# Volume per atom, density and minimum direct gap of crystals of space group R3m that contain selenium

The table below lists the volume per atom, density and minimum direct gap of 9 crystals of space group R3m that contain selenium, as calculated with r2SCAN in VASP 6.6.1.

```
crystal     volume per atom (Å³)  density (g/cm³)  minimum direct gap (eV)
GaCdSbSe                  28.870             5.51                    0.556
Ge4SnTe4Se                28.083             5.90                    0.788
SnSeS                     25.442             5.00                    1.010
Zn2Cd3Se5                 26.362             5.44                    1.115
RbSe3Br                   36.605             3.65                    1.314
LiAsSe2                   21.139             4.71                    1.421
ZnCd3SeS3                 24.657             4.86                    1.535
Be4CdSe2S3                17.554             3.81                    2.539
Cs2CdSeSO6                18.311             4.82                    4.046
```

As a rule, though with some exceptions, the crystals with a larger minimum direct gap are those with a smaller volume per atom. RbSe3Br departs from this tendency. Its minimum direct gap is larger than that of Ge4SnTe4Se (1.314 eV against 0.788 eV), yet its volume per atom is larger (36.605 Å³ against 28.083 Å³). The volume per atom ranges from 17.554 Å³ for Be4CdSe2S3 to 36.605 Å³ for RbSe3Br. The mean volume per atom is 21.491 Å³ among the 4 crystals that contain sulfur and 28.212 Å³ among those that do not.